Calculated density of states near the Fermi level, volume per atom and Fermi velocity: crystals that contain hafnium

The table lists density of states near the Fermi level, volume per atom and Fermi velocity for 11 crystals that contain hafnium, calculated with r2SCAN in GPAW. Unlike the other values, the mean atomic mass is not computed. It is derived from the formula.

```
crystal,mean atomic mass (u),DOS within 0.2 eV of the Fermi level (states/eV per atom),volume per atom (Å³),mean Fermi velocity (×10⁵ m/s)
HfH2 (fluorite),60,0.4,8.7,2.914
HfMoC2 (R-3m),75,0.3,11.3,5.256
ZrHfCN (R3m),74,0.2,12.3,8.800
HfMoSi2 (Pmm2),83,0.4,16.1,5.714
Hf2TaC (Imm2),137,0.8,16.7,2.719
HfTlIrRu (F-43m),169,0.2,17.1,3.993
HfTaZnPt (P4mm),155,0.8,17.1,4.104
HfSi (Cmmm),103,0.4,17.6,5.412
Hf2ZnPd (Heusler),132,1.2,18.1,3.048
HfTiGe2 (R-3m),93,0.2,18.6,4.580
Hf2Cd (I4/mmm),156,0.5,21.6,3.844
```

Volume per atom ranges from 8.7 Å³ for HfH2 to 21.6 Å³ for Hf2Cd. The table shows a tendency toward a larger volume per atom in crystals with a higher mean atomic mass. One exception: HfTlIrRu, with mean atomic mass 169 u, has a volume per atom of 17.1 Å³, while HfTiGe2, with mean atomic mass 93 u, has 18.6 Å³. So HfTlIrRu has the higher mean atomic mass but its volume per atom is smaller. The 3 crystals that contain carbon have a mean volume per atom of 13.4 Å³, the others one of 16.9 Å³.